## Calculated densities of crystals of space group I4_1/amd

We compute the densities of 7 crystals of space group I4_1/amd with PBEsol, using VASP, and collect the results in the table below. We obtain the mean atomic mass from the chemical formula, not from the calculations.

```
crystal  mean atomic mass (u)  density (g/cm³)
Pb                     207.20             11.0
Os                     190.23             20.3
Cs                     132.91              1.9
Ru                     101.07             11.2
SnSe2                   92.22              5.5
K                       39.10              0.9
Li                       6.94              0.6
```

A higher mean atomic mass mostly goes with a higher density in this set. The trend does not hold for Pb and Os. Although the mean atomic mass of Pb is higher (207.20 u against 190.23 u), its density is lower (11.0 g/cm³ against 20.3 g/cm³).

The volume per atom of Pb is 31.16 Å³, compared with 15.59 Å³ for Os. This larger volume outweighs the heavier atoms of Pb and makes it less dense than Os, as density equals mean atomic mass over volume per atom. With 20.3 g/cm³, Os reaches the highest density of the set. Li marks the other end with 0.6 g/cm³.